**Calculated change in volume per atom and distance to the site's neighbours in silicon-doped crystals that contain arsenic**

Calculated change in volume per atom and distance to the site's neighbours are given here for 10 silicon-doped crystals that contain arsenic. The method is PET-OMAD-S, and the program is UPET.

| crystal | crystal structure | defect | change in volume (%) | mean distance to neighbours (Å) |
|---|---|---|---|---|
| ZrTiAs2 | P-6m2 | Si-doped, cell of 32 atoms | -0.1 | 2.7295 |
| InMo6As | Pm-3 | Si-doped, cell of 32 atoms | -1.5 | 2.7172 |
| AlGa3SbAs3 | P3m1 | Si-doped, cell of 32 atoms | -0.3 | 2.4279 |
| GaAs | Cmc2_1 | Si-doped, +1% biaxial strain in the (10-10) plane, cell of 32 atoms | -0.2 | 2.4033 |
| AlGa2As2P | Pm | Si-doped, cell of 24 atoms | 1.1 | 2.3953 |
| Ga5Sb3As2 | R3m | Si-doped, cell of 30 atoms | -1.9 | 2.3926 |
| GaAlAs2 | Cm | Si-doped, −0.8% biaxial strain in the (100) plane, cell of 32 atoms | 0.1 | 2.3892 |
| Ga2AsN | R3m | Si-doped, cell of 28 atoms | -1.1 | 2.3335 |
| BaRu2As2 | I4/mmm | Si-doped, cell of 25 atoms | -0.7 | 2.3302 |
| NiAs | Cmc2_1 | Si-doped, cell of 36 atoms | -0.6 | 2.3239 |

No clear link between the distance to the site's neighbours and the change in volume per atom appears in these data. Crystals that contain gallium number 6. Their distance to the site's neighbours averages 2.3903 Å. The rest average 2.5252 Å.